Minimum direct gaps of crystals that contain selenium, calculated

We calculated minimum direct gaps for 17 crystals that contain selenium. The runs used PBE in VASP 6.6.1. Results are in the table. The input structures had already been relaxed using PBEsol. Unlike the other columns, mean atomic mass is not a calculated value. It is set by the formula.

```
crystal      structure  minimum direct gap (eV)  mean atomic mass (u)
Sc2GeTe3Se        Imm2                    0.246                    89
Pb5Te2Se2S         R3m                    0.466                   148
ZrHfSe4         P2_1/m                    0.864                    98
ZrHfSn2Se8          C2                    0.897                    95
ZnIn2Se4          Aem2                    0.953                    87
W3SeO12           Pmm2                    1.027                    51
ZnCd4SeS4           Cm                    1.070                    72
BaHg2Si2Se7         Pc                    1.083                    96
Ga2Se3              Cc                    1.100                    75
RuTeSe          Pmn2_1                    1.146                   103
ZnCd2SeS2         Imm2                    1.163                    72
SnSeS               P1                    1.383                    77
Na2Ge2Se5         Cmcm                    1.670                    65
Zn5Se2S3            Cm                    1.749                    58
GeSeS               P1                    1.925                    61
Al6SeC3S2         P31m                    1.958                    28
SiSeS               P1                    2.699                    46
```

In most cases, a larger minimum direct gap goes with a lower mean atomic mass. SnSeS and W3SeO12 go against this. SnSeS has the larger minimum direct gap (1.383 eV against 1.027 eV), yet its mean atomic mass is higher: 77 u against 51 u.